# Debye temperature, density and bulk modulus of crystals that contain silver

Calculated values only: Debye temperature, density and bulk modulus of 12 crystals that contain silver, obtained with SevenNet at the SevenNet-0 level.

```
crystal         structure  elastic Debye temperature (K)  density (g/cm³)  bulk modulus (GPa)
Cd4Ag5             I4/mmm                         148.53             9.37               72.84
CuAg2Sn                Pm                         152.10             9.27               83.48
Co2CuAg               R3m                         275.57             9.26              119.67
NiCu4AgSn2             Pm                         217.02             9.15              117.74
Ag2F            CdI2 type                         201.97             8.33               88.67
TaNbAg2O6              R3                         229.32             7.66              123.82
Zn3AlAg3Sn             Pm                         154.49             7.57               65.81
Tl2Ag2AsCl         Pmn2_1                          93.48             7.11               24.17
In3Ag5O4             C2/m                         142.44             6.70               45.91
Na3Ta2AgSb2O12         R3                         487.69             6.66              146.69
Ca3Ag3As2P          P-62m                         242.95             5.41               57.49
Zn2InAgSe4          I-42m                         183.93             5.29               48.03
```

Of all entries, Na3Ta2AgSb2O12 has the highest Debye temperature (487.69 K) and Tl2Ag2AsCl the lowest (93.48 K). Sorting by Debye temperature puts the crystals roughly, but not strictly, in order of rising bulk modulus. Ca3Ag3As2P and CuAg2Sn go against this: Ca3Ag3As2P has the higher Debye temperature (242.95 K against 152.10 K), yet its bulk modulus is lower, 57.49 GPa against 83.48 GPa. The 3 crystals that contain oxygen have a mean Debye temperature of 286.48 K. The others average 185.56 K.